The linear thermal expansion coefficient at 300 K and transverse speed of sound in the following table were computed in Quantum ESPRESSO 7.5 with PBEsol, for 12 crystals that contain palladium.

```json
[
  {"crystal": "LiPd (CsCl type)", "linear thermal expansion at 300 K (×10⁻⁶/K)": 19, "transverse speed of sound (km/s)": 2.2},
  {"crystal": "GaPd (P2_13)", "linear thermal expansion at 300 K (×10⁻⁶/K)": 13, "transverse speed of sound (km/s)": 2.4},
  {"crystal": "BaPd5 (P6/mmm)", "linear thermal expansion at 300 K (×10⁻⁶/K)": 11, "transverse speed of sound (km/s)": 2.2},
  {"crystal": "MgPdSb (half-Heusler)", "linear thermal expansion at 300 K (×10⁻⁶/K)": 13, "transverse speed of sound (km/s)": 2.2},
  {"crystal": "LiAl2Pd (Heusler)", "linear thermal expansion at 300 K (×10⁻⁶/K)": 13, "transverse speed of sound (km/s)": 3.5},
  {"crystal": "ZrPdSi (Pnma)", "linear thermal expansion at 300 K (×10⁻⁶/K)": 8, "transverse speed of sound (km/s)": 3.6},
  {"crystal": "TiPd3 (Cu3Au type)", "linear thermal expansion at 300 K (×10⁻⁶/K)": 10, "transverse speed of sound (km/s)": 3.1},
  {"crystal": "AgPd (P4/mmm)", "linear thermal expansion at 300 K (×10⁻⁶/K)": 13, "transverse speed of sound (km/s)": 2.1},
  {"crystal": "Au3Pd (Cu3Au type)", "linear thermal expansion at 300 K (×10⁻⁶/K)": 13, "transverse speed of sound (km/s)": 1.3},
  {"crystal": "ScInPd2 (Heusler)", "linear thermal expansion at 300 K (×10⁻⁶/K)": 13, "transverse speed of sound (km/s)": 2.2},
  {"crystal": "AuPd (P4/mmm)", "linear thermal expansion at 300 K (×10⁻⁶/K)": 11, "transverse speed of sound (km/s)": 1.8},
  {"crystal": "LiScPd2 (P4/mmm)", "linear thermal expansion at 300 K (×10⁻⁶/K)": 14, "transverse speed of sound (km/s)": 2.4}
]
```

Knowing the transverse speed of sound of one of these crystals doesn't tell you much about its linear thermal expansion coefficient at 300 K. The lowest transverse speed of sound belongs to Au3Pd, at 1.3 km/s. The highest belongs to ZrPdSi, at 3.6 km/s.